## Calculated density of states near the Fermi level and formation energy for crystals of space group R-3m

The table lists density of states near the Fermi level and formation energy for 11 crystals of space group R-3m, calculated with PBE+D3(BJ) in CP2K 2026.2.

```
crystal   DOS within 0.2 eV of the Fermi level (states/eV per atom)  formation energy (eV/atom)
P5I2                                                           0.36                        0.16
P5Br2                                                          0.37                        0.07
P5Cl2                                                          0.33                        0.05
MgTl2As2                                                       0.31                       -0.04
Hg2PBr                                                         0.32                       -0.05
NaIn                                                           0.44                       -0.07
InAu                                                           0.35                       -0.11
Hg2AsBr                                                        0.35                       -0.11
MgAl2As2                                                       0.05                       -0.31
HgBiO2                                                         0.57                       -0.60
BaCaO2                                                         0.34                       -2.11
```

The density of states near the Fermi level is highest for HgBiO2 at 0.57 states/eV per atom and lowest for MgAl2As2 at 0.05 states/eV per atom. Knowing the formation energy of an entry says little about its density of states near the Fermi level in this table. P5Cl2 0.33 states/eV per atom, P5Br2 0.37 states/eV per atom, P5I2 0.36 states/eV per atom. The density of states near the Fermi level does not change in one direction down the group. For the remaining entries the mean density of states near the Fermi level is 0.39 states/eV per atom, against 0.24 states/eV per atom for the 3 that contain arsenic.